The table summarizes the band gap on the k-point mesh and maximum atomic spin moment computed for 8 crystals that contain calcium, using the r2SCAN method as implemented in VASP. The crystal structures had been relaxed beforehand with PBE+U. Gaps under 0.1 eV are given as zero. The mean atomic mass column is determined by the formula of each crystal, not by the calculations.

| crystal | mean atomic mass (u) | gap on the k-point mesh (eV) | max. spin moment of an atom (μB) |
|---|---|---|---|
| BaCa3Mn4F16 (Cm) | 32.6 | 2.81 | 4.6 |
| Ca6Co3RhO12 (R-3) | 32.4 | 0.00 | 3.0 |
| Ca3Co2O6 (R-3c) | 30.4 | 0.34 | 2.9 |
| CaMnGeO5 (C2/c) | 31.0 | 0.98 | 2.9 |
| Ca3CrNiO6 (C2/c) | 29.7 | 0.20 | 2.8 |
| Ca2CrSbO5 (Ima2) | 37.1 | 0.68 | 2.8 |
| NaCa3V4O12 (R-3) | 26.9 | 0.38 | 0.9 |
| CaV2Bi2O9 (Aea2) | 50.3 | 2.10 | 0.0 |

The upper end of the maximum atomic spin moment range is occupied by BaCa3Mn4F16 (4.6 μB) and the lower end by CaV2Bi2O9 (0.0 μB). The maximum atomic spin moments are not ordered in any evident manner by the band gaps on the k-point mesh.